# Calculated density, formation energy, minimum direct gap and mean nearest-neighbour distance of crystals of space group Cm

Calculations with LDA in SIESTA gave the density, formation energy, minimum direct gap and mean nearest-neighbour distance of 18 crystals of space group Cm, which are collected in the table below.

```
crystal       density (g/cm³)  formation energy (eV/atom)  minimum direct gap (eV)  mean nearest-neighbour distance (Å)
Ga3InAs2P2                5.0                       −0.32                     0.72                                2.394
Ga5As3P2                  4.9                       −0.35                     0.93                                2.383
Al2Ga2InAs5               4.8                       −0.37                     0.79                                2.462
MgGe2SnN4                 5.4                       −0.44                     1.42                                1.912
Al5As3P2                  3.2                       −0.53                     1.75                                2.393
Ga2In2SeS3                4.7                       −0.64                     0.84                                2.391
MgCd3Se2S2                4.8                       −0.80                     1.20                                2.497
In2IBr                    5.8                       −0.88                     0.74                                3.086
Mg2Sn2SeS3                4.5                       −1.00                     0.63                                2.699
WMoS4                     6.7                       −1.15                     1.60                                2.389
Ga3AlN4                   5.5                       −1.20                     2.69                                1.907
Al2GaInN4                 5.2                       −1.26                     1.97                                1.917
AlB4N5                    2.7                       −1.51                     2.54                                1.466
Cs2Pb2Br3Cl3              4.7                       −1.72                     1.93                                2.981
MgZnO2                    4.4                       −2.38                     2.07                                1.949
Mg3CdO4                   4.3                       −2.64                     1.55                                2.050
Sc2InBiO6                 6.9                       −2.81                     2.61                                2.095
YSc2InO6                  5.1                       −3.42                     3.34                                2.056
```

Of the crystals in the table, Ga3InAs2P2 had the highest formation energy, at −0.32 eV/atom, and YSc2InO6 the lowest, at −3.42 eV/atom. The table showed a tendency for the formation energy to be lower in crystals where the minimum direct gap was larger. This tendency did not hold for Ga5As3P2 and Mg2Sn2SeS3. Although Ga5As3P2 had the larger minimum direct gap (0.93 eV against 0.63 eV), its formation energy of −0.35 eV/atom was higher than the −1.00 eV/atom of Mg2Sn2SeS3. Splitting the table gave a mean formation energy of −2.81 eV/atom for the 4 crystals that contain oxygen and of −0.87 eV/atom for the others.